### Maximum shift of a host atom, outward shift of the neighbours and maximum gap near the Fermi level for a set of point defects in crystals that contain iodine

For each of 18 point defects in crystals that contain iodine, the table lists the maximum shift of a host atom, outward shift of the neighbours and maximum gap near the Fermi level. These are computed values, obtained with PBEsol as implemented in GPAW.

| crystal | crystal structure | defect | max. shift of a host atom (Å) | mean outward shift of neighbours (Å) | max. gap near the Fermi level (eV) |
|---|---|---|---|---|---|
| Li2IBr | P3m1 | Li vacancy (next to 3 Br and 1 I), cell of 35 atoms | 0.15 | 0.069 | 4.24 |
| CsK3IBr3 | Pm-3m | K vacancy, cell of 31 atoms | 0.27 | 0.182 | 4.19 |
| CsCaI2Br | Pmmm | I-on-Br antisite, cell of 30 atoms | 0.11 | 0.110 | 3.55 |
| BaI2 | P-62m | Ba vacancy (site 2 of 2), cell of 26 atoms | 0.31 | 0.090 | 3.16 |
| Cs3I2Br | Cmmm | Br vacancy, cell of 23 atoms | 0.10 | 0.063 | 3.04 |
| BaIF | P4/nmm | F vacancy, cell of 23 atoms | 0.05 | 0.052 | 2.71 |
| KICl2 | P2_1/c | I vacancy (2-fold site), cell of 31 atoms | 0.80 | 0.467 | 1.93 |
| CsRbSnI6 | F-43m | Rb-on-Cs antisite, cell of 36 atoms | 0.02 | -0.020 | 1.88 |
| Cs2SnI5Br | I4mm | I vacancy (site 2 of 2), cell of 35 atoms | 0.24 | 0.240 | 1.70 |
| MgScSe2I | I-4m2 | I vacancy, cell of 24 atoms | 0.22 | 0.212 | 1.69 |
| Na3Li3I2Cl4 | P2/m | Cl vacancy (site 2 of 2), cell of 23 atoms | 0.18 | 0.037 | 1.49 |
| BaSrPI | R3m | Ba vacancy, cell of 27 atoms | 0.14 | 0.133 | 1.25 |
| SrLi4Se2I2 | P4/mmm | Li vacancy, cell of 35 atoms | 0.90 | 0.751 | 1.20 |
| Cu4I3Cl | P-43m | Cu vacancy, cell of 31 atoms | 0.16 | -0.029 | 1.09 |
| Cu4IBr3 | P-43m | Cu vacancy, cell of 31 atoms | 0.19 | -0.058 | 0.82 |
| Li4PbSe2I2 | P4/mmm | Pb-on-Se antisite, cell of 36 atoms | 1.33 | 0.148 | 0.44 |
| Cs2Ge2I3Br3 | Cm | Br vacancy (next to 1 Ge), cell of 29 atoms | 0.40 | 0.392 | 0.34 |
| FePI | Pmn2_1 | Fe-on-P antisite, cell of 24 atoms | 0.08 | 0.054 | 0.32 |

As a rule, the maximum shift of a host atom is larger where the outward shift of the neighbours is larger, though the rule is not strict. One exception is the Br vacancy in Cs3I2Br. Its outward shift of the neighbours is larger than that of the Cu vacancy in Cu4IBr3 (0.063 Å against -0.058 Å), and still its maximum shift of a host atom, at 0.10 Å, is smaller than that of the Cu vacancy in Cu4IBr3, at 0.19 Å. No crystal in the table exceeds the maximum shift of a host atom of the Pb-on-Se antisite in Li4PbSe2I2, which is 1.33 Å, and none falls below that of the Rb-on-Cs antisite in CsRbSnI6, which is 0.02 Å. Averaged over the 3 crystals that contain selenium, the maximum shift of a host atom is 0.82 Å. The remaining crystals give a mean of 0.21 Å.